Below are pair interaction energy and gap between filled and empty levels for 7 point defects in crystals that contain sulfur, as obtained from calculations with r2SCAN+D3(BJ) in the unnamed code.

<table>
<tr><th>crystal</th><th>crystal structure</th><th>defect</th><th>pair interaction energy, negative for attraction (eV)</th><th>gap between filled and empty levels (eV)</th></tr>
<tr><td>ZnS</td><td>wurtzite</td><td>middle pair of B dopants, cell of 36 atoms</td><td>-0.30</td><td>0.0</td></tr>
<tr><td>BiS2</td><td>C2/m</td><td>far pair of I dopants, cell of 36 atoms</td><td>-0.48</td><td>1.1</td></tr>
<tr><td>HfS2</td><td>CdI2 type</td><td>far pair of Se dopants, cell of 27 atoms</td><td>-0.01</td><td>1.3</td></tr>
<tr><td>Ga3Se2S</td><td>P3m1</td><td>close pair of Te dopants, cell of 36 atoms</td><td>0.09</td><td>1.3</td></tr>
<tr><td>Hf4SeS7</td><td>P3m1</td><td>far pair of As dopants, cell of 36 atoms</td><td>-0.10</td><td>0.0</td></tr>
<tr><td>Li3NbS4</td><td>P-43m</td><td>far pair of Cu dopants, cell of 32 atoms</td><td>0.09</td><td>2.3</td></tr>
<tr><td>Al3Ga5Se4S4</td><td>P3m1</td><td>far pair of P dopants, cell of 48 atoms</td><td>-0.24</td><td>0.0</td></tr>
</table>

Where the gap between filled and empty levels is larger, the pair interaction energy is usually higher too. Compared with Hf4SeS7 (far pair of As dopants), BiS2 (far pair of I dopants) has a larger gap between filled and empty levels (1.1 eV against 0.0 eV) but a lower pair interaction energy (-0.48 eV against -0.10 eV), contrary to the tendency.